We calculated volume per atom, longitudinal speed of sound and elastic constant C44 for 9 crystals of space group R3m with PET-MAD-S 1.6. UPET was used for all runs. The results are listed below.

| crystal | volume per atom (Å³) | longitudinal speed of sound (km/s) | C44 (GPa) |
|---|---|---|---|
| Cd2Hg5S7 | 25.93 | 3.28 | 10.02 |
| BeCd4Te5 | 32.62 | 3.24 | 11.67 |
| Mg2BeCd4Se7 | 26.41 | 3.93 | 16.33 |
| AlInBiP | 28.47 | 3.83 | 22.83 |
| Ga2In2Sb3P | 29.78 | 3.85 | 23.21 |
| LuAuPF | 16.36 | 4.47 | 31.28 |
| AlInP2 | 23.03 | 5.71 | 32.19 |
| Si4PbC5 | 11.85 | 8.07 | 104.74 |
| ZrTi2MoN4 | 10.28 | 7.67 | 177.33 |

For Si4PbC5 the longitudinal speed of sound is 8.07 km/s, the highest value here. For BeCd4Te5 it is 3.24 km/s, the lowest value. In most cases, the crystal with the higher longitudinal speed of sound also has the higher elastic constant C44. Cd2Hg5S7 and BeCd4Te5 go against this tendency. Cd2Hg5S7 has the higher longitudinal speed of sound of the two (3.28 km/s against 3.24 km/s). Yet its elastic constant C44 is lower: 10.02 GPa against 11.67 GPa. Of the crystals listed, 3 contain cadmium. Their mean longitudinal speed of sound is 3.48 km/s, against 5.60 km/s for the others.